For 11 crystals that contain ruthenium, we calculated the volume per atom, maximum atomic spin moment and density. The calculations used PBE and were carried out in CP2K. A known trait of PBE is slightly too large volumes. The densities it gives are correspondingly a bit too low.

| crystal | volume per atom (Å³) | max. spin moment of an atom (μB) | density (g/cm³) |
|---|---|---|---|
| Co2RuSi (Heusler) | 12.0 | 1.5 | 8.521 |
| SrRu2PbO6 (Imm2) | 12.7 | 1.3 | 7.733 |
| Sr2TiRuO6 (I4/m) | 12.4 | 1.4 | 5.640 |
| HgRu3C (Pm-3m) | 14.0 | 0.3 | 12.245 |
| BaRuO3 (cubic perovskite) | 13.5 | 1.4 | 7.047 |
| Sr2RuPbO6 (I4/m) | 14.8 | 1.8 | 6.518 |
| Ca2TiRuO6 (I4/m) | 11.7 | 1.4 | 4.621 |
| BaSrRuPbO6 (I-4) | 15.4 | 1.7 | 6.781 |
| CoRuSiGe (P4mm) | 13.2 | 0.9 | 8.180 |
| CrRu2Si (Heusler) | 13.0 | 2.4 | 8.994 |
| ZrRuPb2O6 (Pmm2) | 13.9 | 1.4 | 8.370 |

CrRu2Si has the largest maximum atomic spin moment in the table. The smallest belongs to HgRu3C. In this table, the density and the maximum atomic spin moment show no clear relation.